**Results for crystals of two elements: mean nearest-neighbour distance and density**

In this round I calculated mean nearest-neighbour distance and density for 9 crystals of two elements using VASP with SOGGA11, and I list the values here. The mean atomic mass in the table is not a calculated result. It follows directly from the formula of each crystal.

| crystal | structure | mean nearest-neighbour distance (Å) | mean atomic mass (u) | density (g/cm³) |
|---|---|---|---|---|
| GeSe2 | rutile | 2.51 | 76.9 | 5.3 |
| Hf3As4 | C2/m | 2.68 | 119.3 | 8.6 |
| CoGe2 | fluorite | 2.47 | 68.1 | 7.3 |
| FePb | P6/mmm | 2.78 | 131.5 | 10.6 |
| Hf3N4 | C2/m | 2.16 | 84.5 | 10.6 |
| Hf3P4 | C2/m | 2.60 | 94.2 | 7.4 |
| Ti2N | I4_1/amd | 2.06 | 36.6 | 4.7 |
| Co3Pt2 | P-3m1 | 2.56 | 113.4 | 14.2 |
| GeO2 | rutile | 1.88 | 34.9 | 6.1 |

Broadly, a crystal with a higher mean atomic mass also has a larger mean nearest-neighbour distance in these results. I note an exception in Hf3N4 compared with GeSe2: its mean atomic mass is higher (84.5 u versus 76.9 u), while its mean nearest-neighbour distance is smaller (2.16 Å versus 2.51 Å).